The basal-plane product of resistivity and mean free path and elastic constant C11 of 9 crystals that contain niobium were calculated with r2SCAN in the unnamed plane-wave code, and the results are collected in the following table.

| crystal | structure | basal-plane product of resistivity and mean free path (×10⁻¹⁶ Ω m²) | C11 (GPa) |
|---|---|---|---|
| Nb2WCN2 | P3m1 | 46.6 | 626.3 |
| NbSiC2 | P3m1 | 12.2 | 358.2 |
| TiNbSi | P3m1 | 10.1 | 178.0 |
| Ti2NbC2N | I4mm | 8.5 | 566.1 |
| NbMoSi | P3m1 | 8.4 | 232.1 |
| TaNb2C3 | P-3m1 | 8.1 | 602.6 |
| HfNbCN | P4/mmm | 7.6 | 558.0 |
| TaNbW2 | P4/mmm | 6.4 | 339.8 |
| NbRe2 | CdI2 type | 5.6 | 493.5 |

In this set of crystals, knowing the basal-plane product of resistivity and mean free path tells us little about the elastic constant C11. It should be kept in mind that such calculations cannot tell us whether every one of these crystals can be made. Some are known only on paper.